## Band gaps of crystals that contain nitrogen

With rSCAN in GPAW 26.7.0, the band gaps were calculated for 9 crystals that contain nitrogen. The results are listed in the table. For the structures, an earlier relaxation with r2SCAN+rVV10 was used. The mean atomic mass is not a result of the calculations. It follows from the formula.

```
crystal  structure  mean atomic mass (u)  band gap (eV)
InBN2        P-6m2                  38.4            0.0
B2PN          Amm2                  16.7            0.6
B2PN            Pm                  16.7            1.8
BN        P6_3/mmc                  12.4            4.1
AlBN2        P-6m2                  16.5            2.9
ScBN2        P-62m                  20.9            0.0
GaPN2        P-62m                  32.2            0.0
GaBN2        P-62m                  27.1            2.7
InBN2        P-62m                  38.4            1.3
```

Crystals with a higher mean atomic mass mostly have a smaller band gap. This is a tendency, not a strict rule. Against this tendency, the band gap of InBN2 (P-62m) (1.3 eV) is larger than that of ScBN2 (0.0 eV), although InBN2 (P-62m) has a higher mean atomic mass (38.4 u against 20.9 u). Nearly equal mean atomic mass does not mean equal band gap here. B2PN (Amm2) has 16.7 u and 0.6 eV. AlBN2 has 16.5 u and 2.9 eV.